Crystals that contain fluorine: band gap and formation energy

The table lists the band gap and formation energy of 10 crystals that contain fluorine. All values were calculated with AM05 in SIESTA 5.4.2.

| crystal | band gap (eV) | formation energy (eV/atom) |
|---|---|---|
| Ba8Bi4NF (C2/m) | 0.8 | -1.3451 |
| LiAgF (C2/m) | 0.0 | -1.5785 |
| LiBiF6 (R-3) | 2.2 | -2.1961 |
| Mn3NiF8 (P2/m) | 0.6 | -2.1917 |
| KTlSnF6 (P3m1) | 4.3 | -2.4544 |
| Ca3MgF8 (Cmmm) | 6.7 | -3.8790 |
| HfSn3F10 (Pmmm) | 2.2 | -2.8373 |
| RbTlSnF6 (P3m1) | 4.5 | -2.4687 |
| Ca3CdF8 (Cmmm) | 5.2 | -3.6013 |
| Cd2AsF (P-6m2) | 0.0 | -0.7742 |

- As a rule here, the formation energy is lower in crystals whose band gap is larger.
- Not every crystal fits. KTlSnF6 has the larger band gap (4.3 eV, against 2.2 eV for HfSn3F10) but the higher formation energy (-2.4544 eV/atom, against -2.8373 eV/atom).
- Cd2AsF has the highest formation energy in the table, -0.7742 eV/atom. The lowest formation energy belongs to Ca3MgF8, at -3.8790 eV/atom.

With AM05, calculated band gaps tend to come out smaller than measured values.